## Crystals of space group R3m that contain selenium: minimum direct gap, density and lattice parameter a

I calculated the minimum direct gap, density and lattice parameter a for 17 crystals of space group R3m that contain selenium with vdW-DF-C09, using SIESTA, and put the results in the table below. The mean atomic mass doesn't come out of the calculations at all. It is fixed by the formula.

| crystal | minimum direct gap (eV) | density (g/cm³) | a (Å) | mean atomic mass (u) |
|---|---|---|---|---|
| Mg4SnTeSe4 | 1.51 | 4.74 | 4.0063 | 65.9 |
| Zn2SeS | 1.59 | 4.85 | 3.8784 | 60.4 |
| Cd5SeS4 | 0.78 | 4.96 | 4.1738 | 76.9 |
| GaSe | 0.71 | 5.06 | 3.7830 | 74.3 |
| Ga2TeSe | 0.29 | 5.20 | 3.9582 | 86.5 |
| ZnCdSe2 | 0.71 | 5.37 | 4.1753 | 83.9 |
| MgHgSe2 | 0.38 | 5.69 | 4.3319 | 95.7 |
| InSb3Se6 | 0.24 | 5.97 | 4.0569 | 95.4 |
| MoSeS | 1.65 | 6.16 | 3.2284 | 69.0 |
| InSbTeSe2 | 0.32 | 6.18 | 4.1481 | 104.4 |
| SbAsTe2Se | 0.25 | 6.19 | 4.1209 | 106.2 |
| CoCuSeO | 0.36 | 6.49 | 3.1819 | 54.4 |
| InBiTeSe2 | 0.52 | 6.99 | 4.1900 | 121.9 |
| GeBi2Te2Se2 | 0.54 | 7.20 | 4.2329 | 129.1 |
| GeBi2Te3Se | 0.33 | 7.29 | 4.2897 | 136.1 |
| SnPb4TeSe4 | 0.33 | 7.77 | 4.3816 | 139.1 |
| WSeS | 1.82 | 8.74 | 3.2307 | 98.3 |

- Of all the crystals listed, SnPb4TeSe4 has the largest lattice parameter a and CoCuSeO the smallest lattice parameter a: 4.3816 Å and 3.1819 Å, respectively.
- Crystals with a larger lattice parameter a mostly have a higher mean atomic mass as well, though not in every case.
- One exception is Cd5SeS4 compared with WSeS: the lattice parameter a of Cd5SeS4 is larger (4.1738 Å against 3.2307 Å), but its mean atomic mass is lower, at 76.9 u against 98.3 u.
- Compare ZnCdSe2 (lattice parameter a 4.1753 Å, mean atomic mass 83.9 u) with InBiTeSe2 (lattice parameter a 4.1900 Å, mean atomic mass 121.9 u): close in the first, clearly apart in the second.
- The mean lattice parameter a is 3.6278 Å among the 4 crystals that contain sulfur and 4.0659 Å among the remaining ones.